**Point defects in crystals that contain silver: substitution energy and density of states near the Fermi level**

For 10 point defects in crystals that contain silver, this entry gives substitution energy and density of states near the Fermi level as obtained from PBEsol calculations in GPAW.

| crystal | crystal structure | defect | substitution energy (eV) | DOS within 0.4 eV of the Fermi level (states/eV per atom) |
|---|---|---|---|---|
| TiAg | P4/nmm | Li-doped, cell of 32 atoms | 0.007 | 0.56 |
| Li3Mg3Ag2 | Amm2 | Sn-doped, cell of 32 atoms | -0.507 | 0.35 |
| AgAuSb | P4/nmm | Ni-doped, cell of 24 atoms | 0.137 | 0.35 |
| Li3Ag | P6_3/mmc | Cu-doped, cell of 24 atoms | 0.219 | 0.34 |
| Li5AlAgSn | R3m | Mg-doped, cell of 32 atoms | 0.193 | 0.32 |
| Al4Ag3 | I4/mmm | Cd-doped, cell of 35 atoms | 0.311 | 0.31 |
| CuAg | R-3m | Cd-doped, cell of 32 atoms | -0.403 | 0.30 |
| LiGaAg2 | Heusler | Hg-doped, cell of 32 atoms | 0.399 | 0.27 |
| Al6CoCu2Ag | P3m1 | Pt-doped, cell of 30 atoms | -2.087 | 0.22 |
| MgAgSb | I-4m2 | Te-doped, +1.2% biaxial strain in the (001) plane, cell of 24 atoms | 0.142 | 0.18 |

Across these crystals, densities of states near the Fermi level and substitution energies vary without evident connection. Between Te-doped MgAgSb, at 0.18 states/eV per atom, and Li-doped TiAg, at 0.56 states/eV per atom, lie all other densities of states near the Fermi level of the table. The defects are neutral, and their energies are for atoms exchanged with the pure elements.